### Crystals of space group Fmm2 that contain silicon and their lattice parameter b and lattice parameter a

Calculations with vdW-DF3-opt2, carried out in Quantum ESPRESSO 7.5, yielded the lattice parameter b and lattice parameter a of the 6 crystals of space group Fmm2 that contain silicon shown in the table.

| crystal | b (Å) | a (Å) |
|---|---|---|
| ZrTa2MoSi2 | 8.7802 | 5.1021 |
| Ta3MoSi2 | 8.5837 | 5.0519 |
| V3MoSi2 | 8.1505 | 4.8780 |
| Ti3MoSi2 | 8.4074 | 4.9642 |
| ZrHfTa2Si2 | 9.0976 | 5.1569 |
| Zr3MoSi2 | 8.8242 | 5.2365 |

The lattice parameter a ranges from 4.8780 Å for V3MoSi2 to 5.2365 Å for Zr3MoSi2. In most cases, the lattice parameter b is larger where the lattice parameter a is larger.

One departure is seen for Zr3MoSi2, whose lattice parameter a of 5.2365 Å is larger than the 5.1569 Å of ZrHfTa2Si2, while its lattice parameter b of 8.8242 Å is smaller than the 9.0976 Å of ZrHfTa2Si2. The mean lattice parameter a is 5.1652 Å among the 3 crystals that contain zirconium and 4.9647 Å among the others.